The table below lists the volume per atom and density of 8 crystals that contain aluminium, all calculated with PET-MAD-S 1.6+D3(BJ) in UPET.

| crystal | structure | volume per atom (Å³) | density (g/cm³) |
|---|---|---|---|
| AlPS4 | P222 | 25.417 | 2.027 |
| AlGa3In2AsP5 | P1 | 22.064 | 4.362 |
| SrZrAl2O6 | P4/mmm | 9.947 | 5.489 |
| AlIn7Te8 | Cm | 34.863 | 5.512 |
| ZnAlBiS4 | I-4 | 24.058 | 4.236 |
| Sc4Al2GaN7 | I4mm | 10.127 | 4.703 |
| AlB7N8 | Cm | 9.489 | 2.348 |
| LiAlO2 | P4_12_12 | 10.239 | 2.673 |

If we sort the crystals by density, their volume per atom follows no clear pattern. Density follows from two numbers: the mean atomic mass and the volume per atom. Their ratio, in u per Å³, times 1.6605 is the density in g/cm³.

Take SrZrAl2O6 and AlIn7Te8: their densities (5.489 g/cm³ and 5.512 g/cm³) are close, while their volumes per atom (9.947 Å³ and 34.863 Å³) are clearly apart. Of all the crystals in the table, AlIn7Te8 has the highest density, 5.512 g/cm³, and AlPS4 the lowest, 2.027 g/cm³.